Exercise: Young's modulus, effective electron mass and elastic constant C12 for crystals that contain cobalt

Below are 6 crystals that contain cobalt. For each one the Young's modulus, effective electron mass and elastic constant C12 were calculated with PBEsol, using GPAW.

| crystal | Young's modulus (GPa) | electron mass (mₑ) | C12 (GPa) |
|---|---|---|---|
| NbCoPb | 179 | 1.351 | 96.65 |
| HfCoBi | 188 | 1.456 | 75.56 |
| TiCoAs | 249 | 2.749 | 120.16 |
| NbCoGe | 271 | 0.239 | 127.82 |
| VCoSi | 285 | 0.343 | 138.89 |
| NbCoSi | 292 | 0.212 | 131.87 |

Crystals with a larger effective electron mass mostly have a lower Young's modulus. The trend fails for TiCoAs and NbCoPb. Their effective electron mass values are 2.749 mₑ and 1.351 mₑ. Their Young's modulus values are 249 GPa and 179 GPa. The Young's modulus of TiCoAs is higher, although its effective electron mass is larger. The effective electron mass ranges from 0.212 mₑ for NbCoSi to 2.749 mₑ for TiCoAs.